## Calculated electron affinity and minimum direct gap of films with (110) faces

Here are the calculated electron affinity and minimum direct gap of 8 films with (110) faces. Method: PBEsol, run in GPAW.

```
crystal,crystal structure,film,electron affinity (eV),minimum direct gap (eV)
C(110),diamond,"6.3 Å, H-capped",1.0,2.274
ZrHfO4(110),I4_1/a,7.1 Å,2.3,3.566
Si(110),C2/m,"10.2 Å, H-capped",3.5,1.648
AlCuTe2(110),I-42d,4.2 Å,3.7,1.802
ZnSe(110),–,"12 Å, Se at the surface",4.0,1.708
CuCl(110),zinc blende,13.1 Å,4.2,1.115
GeS2(110),I-42d,5.9 Å,4.6,2.005
CdO(110),zinc blende,5.4 Å,4.9,0.768
```

ZrHfO4(110) has the largest minimum direct gap, at 3.566 eV. CdO(110) has the smallest minimum direct gap, at 0.768 eV. Crystals with a larger electron affinity mostly have a smaller minimum direct gap. GeS2(110) is an exception. Its electron affinity is larger than that of Si(110) (4.6 eV against 3.5 eV), but its minimum direct gap is larger (2.005 eV against 1.648 eV).